Calculated density, volume per atom and minimum direct gap of crystals of space group R3m

This table brings together 13 crystals of space group R3m and reports their density, volume per atom and minimum direct gap, which we compute with r2SCAN+rVV10 in the unnamed code. The mean atomic mass comes straight from the formula. It is not an output of the calculations.

<table>
<tr><th>crystal</th><th>density (g/cm³)</th><th>volume per atom (Å³)</th><th>minimum direct gap (eV)</th><th>mean atomic mass (u)</th></tr>
<tr><td>Lu3GaInN5</td><td>10.53</td><td>12.3</td><td>2.0</td><td>77.9</td></tr>
<tr><td>WTeS</td><td>8.83</td><td>21.5</td><td>1.6</td><td>114.5</td></tr>
<tr><td>MoTe2</td><td>7.53</td><td>25.8</td><td>1.2</td><td>117.0</td></tr>
<tr><td>SnBiSbTe4</td><td>6.84</td><td>33.3</td><td>0.5</td><td>137.1</td></tr>
<tr><td>Ge2BiSbTe5</td><td>6.62</td><td>31.1</td><td>0.3</td><td>123.8</td></tr>
<tr><td>InGaZnO4</td><td>6.45</td><td>11.6</td><td>1.7</td><td>44.8</td></tr>
<tr><td>Zn2Cd3Te5</td><td>5.75</td><td>31.9</td><td>1.2</td><td>110.6</td></tr>
<tr><td>ZnInAsTe</td><td>5.64</td><td>28.2</td><td>0.7</td><td>95.7</td></tr>
<tr><td>InTe</td><td>5.63</td><td>35.8</td><td>0.8</td><td>121.2</td></tr>
<tr><td>GaInSbAs</td><td>5.60</td><td>28.3</td><td>0.2</td><td>95.3</td></tr>
<tr><td>InGeSbS4</td><td>4.55</td><td>22.8</td><td>0.3</td><td>62.5</td></tr>
<tr><td>Mg3AlGaO6</td><td>3.74</td><td>10.7</td><td>3.8</td><td>24.1</td></tr>
<tr><td>Si3Ge</td><td>3.16</td><td>20.6</td><td>1.5</td><td>39.2</td></tr>
</table>

The volume per atom and the mean atomic mass tend to rise together in this table. A crystal with a larger volume per atom will most often have a higher mean atomic mass. A few may break the pattern. Here is a case that breaks the rule. GaInSbAs has a volume per atom of 28.3 Å³, WTeS one of 21.5 Å³. So the volume per atom is larger for GaInSbAs. Its mean atomic mass is 95.3 u, though, and that is lower than 114.5 u for WTeS. Zn2Cd3Te5 and MoTe2 likewise go against the tendency. With 31.9 Å³, Zn2Cd3Te5 has a larger volume per atom than MoTe2, which has 25.8 Å³. But the mean atomic mass of Zn2Cd3Te5 is lower: 110.6 u, compared with 117.0 u for MoTe2.